**Young's modulus and mean nearest-neighbour distance of crystals that contain silicon**

The table below lists the Young's modulus and mean nearest-neighbour distance of 13 crystals that contain silicon, all calculated with MACE-MPA-0+D3(BJ) in MACE 0.3.16.

```
crystal              Young's modulus (GPa)  mean nearest-neighbour distance (Å)
Ca3MgSi2 (Pn-3m)                        59                                2.978
Ca3SiS (Imma)                           46                                2.729
CuSiAsS (R3m)                           85                                2.214
SiPbO3 (Cmcm)                          182                                1.955
Zr2HfSiO8 (C222)                       134                                1.927
SiSn2PbO8 (C2)                          78                                1.908
SiGeSn2O8 (P-1)                        300                                1.861
Si2GeSnO8 (Pm)                         362                                1.844
Zr3Si3N8 (P-6)                          46                                1.830
SiGe4SnN8 (Pm)                         156                                1.822
Mg3ZnSi2Ge2O12 (P1)                    175                                1.758
ZrSi3Ge2O12 (P1)                        59                                1.675
Si3SnO8 (C2)                            45                                1.657
```

The Young's modulus runs from 45 GPa for Si3SnO8 up to 362 GPa for Si2GeSnO8. Young's modulus and mean nearest-neighbour distance show no clear connection in this set of crystals.